For 12 crystals that contain gallium, we calculated the effective electron mass and minimum direct gap with r2SCAN+SOC as implemented in the unnamed code.

| crystal | structure | electron mass (mₑ) | minimum direct gap (eV) |
|---|---|---|---|
| GaCu2BSe4 | I-4 | 0.13 | 1.3 |
| NaGaSnS4 | I-4 | 0.42 | 2.9 |
| LiGaSnS4 | I-4 | 0.42 | 2.7 |
| LiGaS2 | I-42d | 0.37 | 3.6 |
| Sc3Ga5N8 | P3m1 | 0.23 | 2.5 |
| K2GaBO4 | F-43m | 0.44 | 4.2 |
| GaAgSnS4 | I-4 | 0.25 | 1.9 |
| Al2GaSb2As | Cm | 0.20 | 1.2 |
| GaN | wurtzite | 0.18 | 2.3 |
| Mg2GaAgTe4 | I-42m | 0.16 | 1.5 |
| GaAuSnS4 | I-4 | 0.20 | 1.2 |
| Ga5In3N8 | P3m1 | 0.11 | 0.7 |

In most cases, the crystals with the larger effective electron mass also have the larger minimum direct gap. A departure from this pattern appears for Al2GaSb2As and Mg2GaAgTe4. The effective electron mass is larger for Al2GaSb2As (0.20 mₑ) than for Mg2GaAgTe4 (0.16 mₑ), yet the minimum direct gap is smaller for Al2GaSb2As (1.2 eV) than for Mg2GaAgTe4 (1.5 eV).

The 5 crystals that contain sulfur have a mean effective electron mass of 0.33 mₑ, compared with 0.21 mₑ for the others. Of all crystals listed, K2GaBO4 has the largest effective electron mass (0.44 mₑ), while Ga5In3N8 has the smallest effective electron mass (0.11 mₑ).